The ionisation energy, surface energy relative to the bulk and H2 and minimum direct gap of films that contain germanium

Using PBEsol calculations run in SIESTA, the ionisation energy, surface energy relative to the bulk and H2 and minimum direct gap were determined for 8 films that contain germanium. The results are shown below.

```
crystal	crystal structure	film	ionisation energy (eV)	surface energy against bulk and H2 (J/m²)	minimum direct gap (eV)
SiGeSn2(11-20)	R3m	8.5 Å, H-capped	4.5	0.07	0.9
Si3Ge(11-20)	R3m	3.9 Å, H-capped	5.0	0.12	2.1
SiGe2Sn(11-20)	R3m	6.2 Å, H-capped	4.6	0.16	1.5
Si2Ge3Sn(100)	I-4m2	8.1 Å, H-capped	4.3	0.18	0.9
SiGe3(11-20)	P3m1	8.0 Å, H-capped	4.6	0.20	1.7
Ge3Sn(11-20)	R3m	8.3 Å, H-capped	4.4	0.23	1.0
Ge2Sn(11-20)	P-3m1	6.3 Å, H-capped	4.6	0.27	1.3
Si4Ge(001)	C2/m	8.3 Å, H-capped	5.0	0.28	1.5
```

Taking the 5 crystals that contain tin as one group, their mean minimum direct gap comes to 1.1 eV, against 1.8 eV for all other crystals in the table. In these crystals, a larger minimum direct gap generally goes along with a higher ionisation energy. Comparing SiGe3(11-20) with Si4Ge(001) shows a departure from the tendency: SiGe3(11-20) has the larger minimum direct gap (1.7 eV versus 1.5 eV) but the lower ionisation energy (4.6 eV versus 5.0 eV).